# The maximum gap near the Fermi level, distance to the site's neighbours and change in volume per atom of point defects in crystals that contain oxygen

Calculated maximum gap near the Fermi level, distance to the site's neighbours and change in volume per atom are given for 18 point defects in crystals that contain oxygen. The calculations were done with HSE06 in the unnamed plane-wave code.

| crystal | crystal structure | defect | max. gap near the Fermi level (eV) | mean distance to neighbours (Å) | change in volume (%) |
|---|---|---|---|---|---|
| Ba3SrTa2O9 | P6_3/m | Se-doped, cell of 30 atoms | 3.46 | 2.80 | 3.240 |
| HfNb3O6 | R-3 | Se-doped, cell of 40 atoms | 1.86 | 2.54 | 2.497 |
| Ti3PbO7 | P2_1/m | Sn-doped, cell of 44 atoms | 2.70 | 2.41 | -0.408 |
| YTaO4 | P2/c | Sc-doped, cell of 24 atoms | 5.92 | 2.38 | 0.526 |
| MgO | rock salt | Te-doped, cell of 54 atoms | 2.64 | 2.35 | 4.396 |
| Ba2LaRuO6 | P-1 | S-doped, cell of 40 atoms | 2.00 | 2.30 | 2.309 |
| SiO2 | Ibam | 4.17% Se | 5.44 | 2.22 | 4.787 |
| In2O3 | R-3c | Fe-doped, cell of 40 atoms | 2.65 | 2.08 | -1.281 |
| Ta2O5 | C2/c | Bi-doped, cell of 28 atoms | 3.27 | 2.07 | 1.326 |
| ZnSiO3 | R-3 | 12.5% Sn | 5.33 | 2.02 | 3.635 |
| Sc2Ge2O7 | C2/m | In-doped, cell of 33 atoms | 3.26 | 2.01 | 3.722 |
| ZnSnO3 | R-3 | 12.5% Ta | 3.29 | 2.00 | 1.122 |
| BaLa2PdO5 | P4/mbm | Fe-doped, cell of 36 atoms | 3.27 | 1.97 | 0.027 |
| ZnWO4 | P2/c | Mo-doped, cell of 24 atoms | 4.21 | 1.94 | -0.090 |
| MnNiHO3 | Cmc2_1 | Al-doped, cell of 24 atoms | 3.56 | 1.87 | -1.522 |
| Si2N2O | Cmc2_1 | Mn-doped, cell of 40 atoms | 2.31 | 1.82 | 0.809 |
| AuPO4 | C2/c | Ge-doped, cell of 36 atoms | 1.99 | 1.78 | -1.214 |
| GaCuO2 | Pna2_1 | Ge-doped, cell of 32 atoms | 0.55 | 1.78 | 1.231 |

Of all entries, the maximum gap near the Fermi level of Sc-doped YTaO4 is largest (5.92 eV). That of Ge-doped GaCuO2 is smallest (0.55 eV). A clear link between maximum gap near the Fermi level and distance to the site's neighbours is not seen here. The maximum gap near the Fermi level is almost equal for S-doped Ba2LaRuO6 (2.00 eV) and Ge-doped AuPO4 (1.99 eV). The distance to the site's neighbours, however, is 2.30 Å for S-doped Ba2LaRuO6 and 1.78 Å for Ge-doped AuPO4. If only the 3 crystals that contain silicon are taken, the mean maximum gap near the Fermi level is 4.36 eV. For the others, the mean is 2.98 eV.